# Point defects in crystals that contain fluorine, calculated maximum atomic spin moment and gap between filled and empty levels

In the table below, 10 point defects in crystals that contain fluorine are listed together with their maximum atomic spin moment and gap between filled and empty levels, which were calculated with PBEsol using VASP. Relaxation of the crystal structures had been carried out with PBE in advance.

```
crystal  crystal structure                                                                    defect  max. spin moment of an atom (μB)  gap between filled and empty levels (eV)
RbBiF6                 R-3  F interstitial, +2% biaxial strain in the (0001) plane, cell of 25 atoms                             0.450                                      1.11
BeF2                P3_121                                              Be vacancy, cell of 26 atoms                             0.448                                      0.34
KAgGeF6              F-43m                                                In-doped, cell of 36 atoms                             0.225                                      0.00
KAuF4               I4/mcm                                                 O-doped, cell of 24 atoms                             0.638                                      0.33
CaZnF4              I4_1/a                                              Ca vacancy, cell of 23 atoms                             0.206                                      0.05
AlF3             ReO3 type                                                Ti-doped, cell of 32 atoms                             0.916                                      0.00
BaPdF4              I4/mcm                                              Ba vacancy, cell of 23 atoms                             0.389                                      0.00
BaF2              fluorite                                               F vacancy, cell of 23 atoms                             0.026                                      0.40
CaF2                I4/mmm         Sc-doped, +1% biaxial strain in the (001) plane, cell of 24 atoms                             0.734                                      0.00
CaAlF5                C2/c                                                Pb-doped, cell of 28 atoms                             0.304                                      0.09
```

No clear relation between the maximum atomic spin moment and the gap between filled and empty levels is seen in this table. The maximum atomic spin moment ranges from 0.026 μB for the F vacancy in BaF2 to 0.916 μB for Ti-doped AlF3.